## Calculated work function and surface energy of films that contain aluminium

For 13 films that contain aluminium, the table reports the work function and surface energy as calculated with r2SCAN in VASP 6.6.1.

| crystal | crystal structure | film | work function (eV) | surface energy (J/m²) |
|---|---|---|---|---|
| BaAlSi(11-20) | P-6m2 | 6.4 Å | 3.1 | 0.851 |
| LaAlSi2(11-20) | P-3m1 | 8.3 Å | 3.5 | 0.971 |
| TiAlN2(11-20) | R-3m | 4.3 Å | 3.5 | 3.245 |
| ThAl2(11-20) | P6/mmm | 8.8 Å | 4.1 | 1.555 |
| Hf2AlPt2Sb(110) | I-42d | 6.6 Å | 4.2 | 1.924 |
| Al4CuRu(11-20) | R-3m | 4.1 Å | 4.4 | 1.492 |
| NbAl6W(010) | C2/m | 7.7 Å | 4.5 | 1.938 |
| TiAlCoRu(110) | F-43m | 10.4 Å | 4.5 | 2.769 |
| Al4Cu(110) | I4/mmm | 4.0 Å | 4.6 | 1.257 |
| MgAl2AgAu2(10-10) | P-3m1 | 15.5 Å | 4.7 | 1.233 |
| Mn2Al(110) | I4/mmm | 9.7 Å | 4.9 | 2.504 |
| AlIn2SbP2(11-20) | P-3m1 | 7.6 Å | 5.2 | 0.299 |
| AlP(10-10) | NiAs type | 9.3 Å | 5.9 | 1.177 |

No clear pattern connects the work functions in this table with the surface energies. AlP(10-10) shows the largest work function in the table, at 5.9 eV, while BaAlSi(11-20) shows the smallest work function, at 3.1 eV.